For 17 crystals that contain zinc, mean nearest-neighbour distance and band gap were calculated with SCAN using GPAW 26.7.0 and are tabulated below.

```
crystal       structure  mean nearest-neighbour distance (Å)  band gap (eV)
ZnO         zinc blende                               1.9672          1.082
ZnCdSn2O6            R3                               2.0530          1.965
Zn2Be2SeS3         P3m1                               2.1949          2.717
ZnS            wurtzite                               2.3237          2.776
Zn4SeS3           P-43m                               2.3454          2.379
CdZnS2            P-4m2                               2.3880          1.879
ZnCd3S4           P-43m                               2.4142          1.673
ZnSe        zinc blende                               2.4433          1.831
ZnCr2Se4         spinel                               2.4690          0.583
Li4Zn4AsP3        P-43m                               2.4790          1.317
Zn3TeSe2          I-4m2                               2.4865          1.510
CaZn2P2           P-3m1                               2.5168          1.099
ZnCdTe2            P3m1                               2.6823          1.082
CeZnCu             Imm2                               2.6924          0.000
KZnP              P-6m2                               2.7053          1.178
ZrZn2       cubic Laves                               2.7300          0.000
KZnSb             P-6m2                               2.9565          0.541
```

- Crystals with a larger mean nearest-neighbour distance mostly have a smaller band gap.
- The trend does not hold for ZnSe and ZnO. ZnSe has the larger mean nearest-neighbour distance, 2.4433 Å against 1.9672 Å, but its band gap is larger, 1.831 eV against 1.082 eV.
- KZnP and ZnCr2Se4 also depart from the tendency: the mean nearest-neighbour distance of KZnP is larger (2.7053 Å against 2.4690 Å), but its band gap is larger (1.178 eV against 0.583 eV).
- Mean band gap: 2.285 eV for the 5 crystals that contain sulfur, 1.016 eV for the rest.